# Crystals that contain antimony: mean nearest-neighbour distance and density

Calculations with PBEsol in VASP 6.6.1 gave the mean nearest-neighbour distance and density shown here. The table contains 9 crystals that contain antimony. The mean atomic mass was taken from the formula, not from the calculations.

| crystal | structure | mean nearest-neighbour distance (Å) | mean atomic mass (u) | density (g/cm³) |
|---|---|---|---|---|
| BiSb3Te6 | Cm | 2.9061 | 134 | 7.093 |
| In5Sb2As3 | I-4m2 | 2.7005 | 104 | 5.634 |
| V3Sb2 | R-3m | 2.6380 | 79 | 7.599 |
| GaIn5Sb3P3 | Pm | 2.5874 | 92 | 5.292 |
| GaCdSbSe | R3m | 2.5564 | 96 | 5.602 |
| Al3SbAs2 | Cmc2_1 | 2.4964 | 59 | 3.924 |
| Al5GaSb2As4 | P3m1 | 2.4907 | 62 | 4.148 |
| Ga3SbAsP | Pmm2 | 2.4556 | 73 | 5.125 |
| Ga5Sb3P2 | Imm2 | 2.4479 | 78 | 5.192 |

V3Sb2 has the highest density, with 7.599 g/cm³. Al3SbAs2 has the lowest, with 3.924 g/cm³. The mean atomic mass and the density tend to rise together. Where the mean atomic mass is higher, the density is mostly higher too. Against the trend, the density of In5Sb2As3 is lower than that of V3Sb2, at 5.634 g/cm³ against 7.599 g/cm³. This holds although the mean atomic mass of In5Sb2As3 is higher, at 104 u against 79 u. Density is mean atomic mass over volume per atom. In5Sb2As3 has heavier atoms than V3Sb2. Its volume per atom is larger, at 30.7 Å³ against 17.3 Å³. This outweighs the mass, so In5Sb2As3 is less dense. V3Sb2 and Ga5Sb3P2 have nearly the same mean atomic mass, at 79 u and 78 u. Their values of the density differ clearly, at 7.599 g/cm³ and 5.192 g/cm³.